The table lists the elastic constant C11, maximum zone-centre phonon frequency without LO shift and elastic constant C13 of 7 crystals that contain copper, calculated with PET-OMat-S in UPET.

```json
[
  {"crystal": "Cu2AuBi3", "structure": "P-3m1", "C11 (GPa)": 85.40, "max. phonon at Γ, no LO shift (cm⁻¹)": 195, "C13 (GPa)": 48.7},
  {"crystal": "TaAl2Cu", "structure": "I4/mmm", "C11 (GPa)": 142.36, "max. phonon at Γ, no LO shift (cm⁻¹)": 311, "C13 (GPa)": 113.2},
  {"crystal": "Al2Cu", "structure": "P4/mmm", "C11 (GPa)": 174.21, "max. phonon at Γ, no LO shift (cm⁻¹)": 346, "C13 (GPa)": 65.2},
  {"crystal": "Ti3Cu7Mo3", "structure": "R3m", "C11 (GPa)": 223.00, "max. phonon at Γ, no LO shift (cm⁻¹)": 341, "C13 (GPa)": 110.0},
  {"crystal": "Co2NiCu", "structure": "I4/mmm", "C11 (GPa)": 233.81, "max. phonon at Γ, no LO shift (cm⁻¹)": 265, "C13 (GPa)": 143.0},
  {"crystal": "Cu5Pt2", "structure": "R-3m", "C11 (GPa)": 289.00, "max. phonon at Γ, no LO shift (cm⁻¹)": 247, "C13 (GPa)": 111.2},
  {"crystal": "Ni2CuIr3", "structure": "P3m1", "C11 (GPa)": 432.04, "max. phonon at Γ, no LO shift (cm⁻¹)": 264, "C13 (GPa)": 153.0}
]
```

Across these crystals, the maximum zone-centre phonon frequency without LO shift gives no clear indication of the elastic constant C11. Although the maximum zone-centre phonon frequency without LO shift of Co2NiCu (265 cm⁻¹) is close to that of Ni2CuIr3 (264 cm⁻¹), their elastic constant C11 differs clearly: 233.81 GPa against 432.04 GPa.